For 16 films with (010) faces, the mean nearest-neighbour distance and surface energy were calculated with Stillinger-Weber using LAMMPS. The results are collected in the following table.

| crystal | crystal structure | film | mean nearest-neighbour distance (Å) | surface energy (J/m²) |
|---|---|---|---|---|
| Cd2SeS(010) | Pmc2_1 | 21.9 Å | 2.55 | 0.700 |
| Zn6Se5S(010) | Cm | 12.1 Å | 2.41 | 0.962 |
| Cd4Te2SeS(010) | Cm | 11.0 Å | 2.62 | 0.647 |
| Zn2CdSe3(010) | Imm2 | 6.2 Å | 2.48 | 0.907 |
| Zn2SeS(010) | Pmc2_1 | 20.5 Å | 2.38 | 0.857 |
| Cd3SeS2(010) | Imm2 | 6.3 Å | 2.54 | 0.896 |
| Zn4TeSeS2(010) | Cm | 10.1 Å | 2.41 | 0.932 |
| Zn5Te2SeS2(010) | Imm2 | 8.2 Å | 2.46 | 0.872 |
| Zn5SeS4(010) | Cm | 7.7 Å | 2.36 | 1.124 |
| Cd5HgS6(010) | Cm | 6.3 Å | 2.53 | 0.918 |
| Zn5Te4Se(010) | Cm | 8.5 Å | 2.57 | 0.746 |
| ZnCdHg4Se6(010) | Cm | 19.2 Å | 2.56 | 0.541 |
| ZnCd2Hg3Te3S3(010) | Cm | 19.5 Å | 2.53 | 0.577 |
| Cd2TeSe(010) | Pmn2_1 | 8.9 Å | 2.67 | 0.622 |
| Cd4TeSeS2(010) | Cm | 10.7 Å | 2.58 | 0.748 |
| ZnCd2SeS2(010) | Cm | 8.0 Å | 2.44 | 0.918 |

The surface energy and the mean nearest-neighbour distance tend to move in opposite directions: where the surface energy is higher, the mean nearest-neighbour distance is mostly smaller. The tendency does not hold for Cd4TeSeS2(010) and ZnCd2Hg3Te3S3(010). Although the surface energy of Cd4TeSeS2(010) is higher (0.748 J/m², compared with 0.577 J/m²), its mean nearest-neighbour distance of 2.58 Å is larger than the 2.53 Å of ZnCd2Hg3Te3S3(010). The comparison of Cd5HgS6(010) with Zn2SeS(010) gives one more exception. Cd5HgS6(010) has the higher surface energy (0.918 J/m², against 0.857 J/m² for Zn2SeS(010)), while its mean nearest-neighbour distance of 2.53 Å is nonetheless larger than the 2.38 Å found for Zn2SeS(010).